Listed here are 9 point defects in crystals that contain silicon with their outward shift of the neighbours and density of states near the Fermi level, each obtained from a PBE calculation in the unnamed plane-wave code.

\begin{tabular}{lrrrr}
\hline
crystal & crystal structure & defect & mean outward shift of neighbours (Å) & DOS within 0.4 eV of the Fermi level (states/eV per atom) \\
\hline
Si5Ge3SnC3 & Cm & C vacancy (next to 3 Si), cell of 23 atoms & 0.54 & 0.173 \\
Co2NiSi6 & Immm & Co-on-Ni antisite, cell of 36 atoms & -0.02 & 0.278 \\
NiPtSiGe & Pm & Ni-on-Ge antisite (8-fold site), cell of 32 atoms & -0.04 & 0.380 \\
Hf2Si2PI & P4mm & P vacancy, cell of 23 atoms & 0.07 & 0.376 \\
LaNiSi & I4\_1md & Si-on-Ni antisite, cell of 30 atoms & 0.04 & 0.783 \\
Ni5Pt3Si8 & Pm & Si vacancy (site 1 of 8), cell of 31 atoms & 0.03 & 0.302 \\
VWSi2Ge2 & Amm2 & Ge-on-V antisite, cell of 36 atoms & 0.11 & 0.338 \\
MoSiGe & Pmn2\_1 & Ge vacancy (10-fold site), cell of 23 atoms & 0.00 & 0.396 \\
WMoSi2Ge2 & Cm & W-on-Mo antisite, cell of 36 atoms & 0.00 & 0.196 \\
\hline
\end{tabular}

For outward shift of the neighbours, the range runs from −0.04 Å for the Ni-on-Ge antisite in NiPtSiGe up to 0.54 Å for the C vacancy in Si5Ge3SnC3. Here, outward shift of the neighbours seems unrelated to density of states near the Fermi level.